This table holds 11 elemental crystals. Each row gives the volume per atom, density and density of states near the Fermi level, calculated with SCAN in VASP 6.6.1.

```
crystal  structure  volume per atom (Å³)  density (g/cm³)  DOS within 0.2 eV of the Fermi level (states/eV per atom)
Al             hcp                16.333             2.74                                                      0.413
In             bcc                26.668             7.15                                                      0.450
In             hcp                26.436             7.21                                                      0.453
Li             fcc                20.748             0.56                                                      0.470
Sn             bcc                26.611             7.41                                                      0.543
Co             hcp                10.442             9.37                                                      0.787
Tc             hcp                14.084            11.54                                                      0.955
Mo             fcc                15.807            10.08                                                      1.184
Rh             hcp                13.531            12.63                                                      1.521
Ca             bcc                43.192             1.54                                                      1.530
Sc             fcc                24.805             3.01                                                      1.923
```

In this table the density and the density of states near the Fermi level show no clear relation. At the top of the density of states near the Fermi level scale stands Sc, with 1.923 states/eV per atom. At the bottom stands Al, with 0.413 states/eV per atom.